Arsenic-doped crystals that contain germanium: maximum gap near the Fermi level and change in volume per atom

For 9 arsenic-doped crystals that contain germanium, we calculated the maximum gap near the Fermi level and change in volume per atom with GFN1-xTB in tblite 0.8.0, and the results are gathered in the table below.

```
crystal   crystal structure                                                              defect  max. gap near the Fermi level (eV)  change in volume (%)
Si4GeC5                  Cm                                          As-doped, cell of 30 atoms                                1.86                  4.17
SiGe5                 I-4m2                                          As-doped, cell of 30 atoms                                0.24                  0.30
Ge3C5                 P-43m                                          As-doped, cell of 64 atoms                                1.54                  0.06
Si7Ge                   R3m  As-doped, +1% biaxial strain in the (0001) plane, cell of 32 atoms                                0.20                 −0.06
Si3Ge6Sn                 Cm                                          As-doped, cell of 30 atoms                                0.22                 −0.12
Si5Ge3                P-43m                                          As-doped, cell of 64 atoms                                0.30                 −0.32
Si3Ge5                 P3m1                                          As-doped, cell of 32 atoms                                0.23                 −0.49
SiGe               wurtzite                                          As-doped, cell of 36 atoms                                0.52                 −0.66
Si4Ge5Sn               Imm2                                          As-doped, cell of 30 atoms                                0.29                 −0.95
```

For the maximum gap near the Fermi level, the two extremes are As-doped Si4GeC5, at 1.86 eV, and As-doped Si7Ge, at 0.20 eV. If we compare the change in volume per atom with the maximum gap near the Fermi level, no consistent pattern appears for these crystals.